**Computed density and minimum optical phonon frequency for crystals that contain zirconium**

Calculations with MACE-MPA-0 in MACE provided the density and minimum optical phonon frequency of 12 crystals that contain zirconium, which are listed in the table below.

```
crystal	structure	density (g/cm³)	min. optical phonon at Γ (cm⁻¹)
Sr2ZrTiO6	P4/mmm	5.050	-263
ZrTiCd2O6	P4/mmm	5.809	-224
Ca3ZrHfO7	I4mm	4.824	-149
ZrTiN2O	Cm	5.357	-146
Ba2CaZr3O9	Cmmm	5.378	-138
SrZr2PbO6	I4mm	6.313	-106
Ba4Zr5PbO15	Cmmm	6.297	-99
BaSrZrNbO6	Pmmm	5.778	-64
ZrSi4Ge4C	Imm2	4.172	33
KLaZrO4	P4/nmm	4.779	36
Ba3ZrHfO7	I4mm	6.674	60
ZrSiO4	I4_1/amd	4.465	143
```

The highest density in the table belongs to Ba3ZrHfO7 (6.674 g/cm³), the lowest to ZrSi4Ge4C (4.172 g/cm³). Within this set, the density does not follow the minimum optical phonon frequency in any clear way. A mean density of 6.032 g/cm³ is found for the 4 crystals that contain barium, compared with 5.096 g/cm³ for the rest. Imaginary phonon frequencies are listed in the table as negative values. Any such entry indicates that the structure, as given, is not stable.